**Calculated formation energy and mean nearest-neighbour distance for crystals of space group R-3m**

The rows hold 9 crystals of space group R-3m. Their formation energy and mean nearest-neighbour distance are calculated values, obtained with PET-OMat-S in UPET.

```
crystal    formation energy (eV/atom)  mean nearest-neighbour distance (Å)
InBN2                            0.88                                 2.01
Ca3Gd2Mg3                        0.03                                 3.25
CrPd3                            0.03                                 2.65
TaW4                            -0.08                                 2.76
ScGaIn2N4                       -0.33                                 2.25
TiPtSi4                         -0.36                                 2.50
Rb4Au7Sn2                       -0.37                                 2.97
Li5Sn2                          -0.41                                 2.79
CrAuS2                          -0.53                                 2.33
```

The formation energy does not follow the mean nearest-neighbour distance in any clear way. The mean nearest-neighbour distance ranges from 2.01 Å for InBN2 to 3.25 Å for Ca3Gd2Mg3.